## Crystals of space group I4/mcm: band gaps

For 8 crystals of space group I4/mcm, the band gaps were calculated with HSE06, using VASP 6.6.1, and are collected in the table that follows. It should be mentioned that the crystal structures had been relaxed with LDA before these values were calculated. The mean atomic mass requires no calculation of the kind described above, since it is fixed by the formula.

```
crystal,band gap (eV),mean atomic mass (u)
TlTe,0.00,166.0
GaTlSe2,0.70,108.0
AlTlSe2,0.80,97.3
InTlSe2,0.83,119.3
PbTiO3,2.72,60.6
SrTiO3,3.46,36.7
MgTiO3,3.68,24.0
CaTiO3,3.89,27.2
```

A general tendency may be observed here: the larger the band gap, the lower, as a rule, the mean atomic mass. The tendency does not hold in every case. Compare InTlSe2 and GaTlSe2: the former has the larger band gap (0.83 eV against 0.70 eV), but its mean atomic mass is higher (119.3 u against 108.0 u).

The largest band gap in the table belongs to CaTiO3 (3.89 eV), the smallest to TlTe (0.00 eV). Along MgTiO3 3.68 eV, CaTiO3 3.89 eV, SrTiO3 3.46 eV, where one element is replaced by the next one down its group, the band gap follows no steady direction.